**Crystals of space group P2_1/c: minimum direct gap and formation energy**

Below you will find 9 crystals of space group P2_1/c. Their minimum direct gap and formation energy were computed with PBEsol in Quantum ESPRESSO.

| crystal | minimum direct gap (eV) | formation energy (eV/atom) |
|---|---|---|
| NaBO2 | 4.252 | -2.2696 |
| CaLa2HfO6 | 4.576 | -3.5006 |
| ZrSiO4 | 2.735 | -3.0085 |
| PdPtSe4 | 0.489 | -0.2661 |
| HfSiO4 | 3.168 | -3.0810 |
| IrAs2 | 1.003 | -0.4702 |
| RbTlBr4 | 1.105 | -1.0410 |
| TiSiO4 | 1.475 | -2.9046 |
| BaPTe3 | 0.973 | -0.6861 |

- If you compare pairs of crystals, the one with the higher formation energy mostly has the smaller minimum direct gap.
- The tendency does not hold for NaBO2 and ZrSiO4. The formation energy of NaBO2 is -2.2696 eV/atom and that of ZrSiO4 is -3.0085 eV/atom, but the minimum direct gap of NaBO2 (4.252 eV) is larger than that of ZrSiO4 (2.735 eV).
- CaLa2HfO6 comes out on top in minimum direct gap, at 4.576 eV, while PdPtSe4 sits at the bottom with 0.489 eV.
- Taking only the 5 crystals that contain oxygen, the mean minimum direct gap comes to 3.241 eV. The rest of the table gives 0.892 eV.